Change in volume per atom and distance to the site's neighbours of point defects in crystals that contain titanium

For 18 point defects in crystals that contain titanium, we calculate the change in volume per atom and distance to the site's neighbours with PET-OMat-S, running the calculations in UPET 0.3.1, and collect the results in the table below.

| crystal | crystal structure | defect | change in volume (%) | mean distance to neighbours (Å) |
|---|---|---|---|---|
| Hf2Ti5NbSi8 | Pmm2 | Na-doped, cell of 32 atoms | 0.7 | 2.9761 |
| Zr2TiN3 | P-3m1 | W-doped, cell of 24 atoms | 0.1 | 2.2147 |
| Ti6TaVC4 | Cm | Hf-doped, cell of 24 atoms | 1.6 | 2.2236 |
| ZrTi3O8 | Pm | V-doped, cell of 24 atoms | -0.6 | 1.9020 |
| Hf2Ti3N5 | R-3m | 20% C | 1.6 | 2.2494 |
| ZrTiN | Cmmm | 25% O | -0.3 | 2.2205 |
| Ti | P6/mmm | Sc-doped, cell of 36 atoms | 0.8 | 3.0175 |
| Ti5NbC3N3 | Cm | 16.7% Se | 6.4 | 2.4599 |
| Zr3TiO8 | P-43m | 12.5% N | 0.9 | 1.8998 |
| ScTiH4 | R-3m | Zr-doped, cell of 24 atoms | 3.3 | 2.0510 |
| Ti5NbN6 | P-3m1 | 16.7% C | 1.1 | 2.1570 |
| Na2TiCuS4 | P-6m2 | 25% Cl | 2.0 | 2.3865 |
| TiTaSi2C4 | P3m1 | 25% Al | 2.4 | 2.0107 |
| TiV3Al2C2 | P3m1 | Ga-doped, cell of 32 atoms | 0.0 | 2.8449 |
| Zr3Ti2Si3 | P6_3/mcm | Nb-doped, cell of 32 atoms | -0.9 | 3.1012 |
| Ti2AlC | P6_3/mmc | P-doped, cell of 32 atoms | 2.9 | 2.2922 |
| EuTiO3 | I4/mcm | 16.7% N | -0.6 | 1.9422 |
| TiAs | P6_3/mmc | Ge-doped, cell of 32 atoms | 0.0 | 2.5577 |

- The change in volume per atom ranges from -0.9 % for Nb-doped Zr3Ti2Si3 up to 6.4 % for Ti5NbC3N3 with 16.7% Se.
- The distances to the site's neighbours scatter without a clear trend when we order the crystals by change in volume per atom.
- On average, the change in volume per atom comes to 2.7 % for the 5 crystals that contain carbon and to 0.6 % for the rest.